The table gives calculated formation energies for 11 crystals that contain tantalum. The calculations were done in ABINIT at the PBE level. Unlike the other columns, the mean atomic mass is taken from the formula and not from the calculations.

| crystal | structure | mean atomic mass (u) | formation energy (eV/atom) |
|---|---|---|---|
| TaAl4W | Imma | 78.8 | −0.0869 |
| Ta5NbP6 | P-6 | 98.6 | −0.3966 |
| Ta6Si2B | P-62m | 128.1 | −0.4449 |
| Ti3Ta3Si2B | P-62m | 83.7 | −0.5594 |
| Ta2N | P-31m | 125.3 | −0.9222 |
| Ta2VN3 | P-62m | 75.8 | −1.1506 |
| Ta5NbN6 | P-6 | 90.1 | −1.1884 |
| Li2TaSbO6 | R-3 | 41.3 | −2.1385 |
| LiTaNbAgO6 | C2 | 48.5 | −2.2348 |
| CsLiTa2O6 | Amm2 | 59.8 | −2.4944 |
| Y3TaO7 | Cmcm | 50.9 | −3.3899 |

TaAl4W comes out with the highest formation energy in the table, −0.0869 eV/atom, while Y3TaO7 has the lowest, −3.3899 eV/atom. When we compare the formation energy with the mean atomic mass, we see that a higher formation energy usually comes with a higher mean atomic mass.

One case that goes against this is TaAl4W compared with Ta2N. With a formation energy of −0.0869 eV/atom against −0.9222 eV/atom, TaAl4W has the higher formation energy, but its mean atomic mass of 78.8 u is lower than the 125.3 u of Ta2N. Li2TaSbO6 and CsLiTa2O6 also break the pattern: Li2TaSbO6 has the higher formation energy (−2.1385 eV/atom against −2.4944 eV/atom), yet its mean atomic mass of 41.3 u is lower than the 59.8 u of CsLiTa2O6. We split the table into the 4 crystals that contain oxygen and the others. The mean formation energy is −2.5644 eV/atom for the first group and −0.6784 eV/atom for the second.